# Films with (11-20) faces compared by electron affinity, ionisation energy and band gap

Here we compare 15 films with (11-20) faces by their electron affinity, ionisation energy and band gap. All values come from calculations with LDA in SIESTA 5.4.2. Before these calculations, the crystal structures were relaxed with PBE.

| crystal | crystal structure | film | electron affinity (eV) | ionisation energy (eV) | band gap (eV) |
|---|---|---|---|---|---|
| CaCN2(11-20) | R-3m | 3.7 Å | 1.741 | 5.539 | 3.798 |
| ZnTe(11-20) | wurtzite | 4.3 Å | 2.905 | 5.868 | 2.963 |
| ScAlO3(11-20) | R3c | 7.7 Å | 3.278 | 6.875 | 3.597 |
| Si2Ge3Sn(11-20) | P3m1 | 8.2 Å, H-capped | 3.575 | 4.628 | 1.053 |
| MgZnO2(11-20) | P3m1 | 4.9 Å | 3.602 | 5.824 | 2.223 |
| Ga2SbAs(11-20) | R3m | 4.2 Å | 3.932 | 5.163 | 1.231 |
| CdHgS2(11-20) | P3m1 | 4.2 Å | 4.074 | 6.167 | 2.093 |
| Al3GaSb4(11-20) | R3m | 8.8 Å | 4.083 | 4.854 | 0.771 |
| Zn3Cd2SeS4(11-20) | R3m | 6.0 Å | 4.106 | 6.291 | 2.185 |
| InAuTe2(11-20) | P3m1 | 9.3 Å | 4.286 | 5.142 | 0.856 |
| Al2InN3(11-20) | P3m1 | 4.9 Å | 4.445 | 5.198 | 0.752 |
| InAlN2(11-20) | P3m1 | 10.0 Å | 4.465 | 5.508 | 1.043 |
| ScInO3(11-20) | R3c | 10.9 Å | 4.939 | 6.821 | 1.882 |
| AlInCu2Se4(11-20) | P-3m1 | 9.9 Å | 5.068 | 5.635 | 0.567 |
| Al2GaAsP2(11-20) | P3m1 | 5.9 Å | 5.137 | 5.520 | 0.383 |

The band gap ranges from 0.383 eV for Al2GaAsP2(11-20) to 3.798 eV for CaCN2(11-20). In most cases, a crystal with a larger electron affinity shows a smaller band gap.

Compare ScInO3(11-20) with Al3GaSb4(11-20): the electron affinity is 4.939 eV for ScInO3(11-20) and 4.083 eV for Al3GaSb4(11-20), while the band gap is 1.882 eV and 0.771 eV. So the crystal with the larger electron affinity here has the larger band gap. On average, the band gap is 0.795 eV for the 3 crystals that contain gallium and 1.918 eV for the rest.